The table below lists mean nearest-neighbour distance and density for 12 crystals that contain antimony, calculated with PBE in VASP 6.6.1. The mean atomic mass column comes from the formulas, not from the calculations.

| crystal | structure | mean nearest-neighbour distance (Å) | density (g/cm³) | mean atomic mass (u) |
|---|---|---|---|---|
| Ga5SbP4 | R3m | 2.405 | 4.38 | 59.4 |
| Al3In3Sb4P2 | Cm | 2.610 | 4.55 | 81.2 |
| AlInSbAs | Pmn2_1 | 2.595 | 4.78 | 84.6 |
| Ge2BiSb3S8 | C222 | 2.736 | 4.86 | 69.7 |
| Ba3SrBiSb | Imm2 | 3.583 | 5.21 | 138.4 |
| Sn2SbCl | R-3m | 3.103 | 5.34 | 98.7 |
| ZnGeSb2 | I-42d | 2.670 | 5.35 | 95.4 |
| CaCd2Sb2 | P-3m1 | 2.983 | 5.72 | 101.7 |
| GaInSbN | P222_1 | 2.300 | 5.91 | 80.1 |
| InPd2Sb | Pmma | 2.758 | 8.96 | 112.4 |
| Ni3Sb | Cu3Au type | 2.642 | 9.49 | 74.5 |
| Au4SnSb | R3 | 2.895 | 13.42 | 171.4 |

Broadly, a higher mean atomic mass comes with a larger mean nearest-neighbour distance in this table, although the pattern is not strict. AlInSbAs and Ge2BiSb3S8 go against this tendency. AlInSbAs has the higher mean atomic mass (84.6 u against 69.7 u), yet its mean nearest-neighbour distance is smaller (2.595 Å against 2.736 Å). The mean nearest-neighbour distance is largest for Ba3SrBiSb, with 3.583 Å, and smallest for GaInSbN, with 2.300 Å.